We calculated the band gap and effective electron mass of 7 crystals that contain hafnium with PBE, using SIESTA. The results are listed below.

```
crystal              band gap (eV)  electron mass (mₑ)
Sr3HfTi2O9 (P4/mmm)           1.74               0.647
ZrHfO4 (P2_1)                 3.63               1.496
ZrHf2TiO8 (Pmm2)              2.31               1.274
SrCaHf2O6 (Pmm2)              3.64               0.638
Ba2Hf2SO5 (Pmmm)              2.16               0.421
HfSiGe2O8 (C222)              2.64               0.430
Sr2ZrHfO6 (P4mm)              3.36               0.589
```

No clear trend links the band gap to the effective electron mass across these crystals. The band gap ranges from 1.74 eV for Sr3HfTi2O9 to 3.64 eV for SrCaHf2O6. ZrHfO4 and SrCaHf2O6 share almost the same band gap (3.63 eV and 3.64 eV). The effective electron mass still differs clearly, 1.496 mₑ for ZrHfO4 against 0.638 mₑ for SrCaHf2O6. Keep in mind that such calculations do not show whether a crystal can be made. Some of the crystals listed exist only on paper.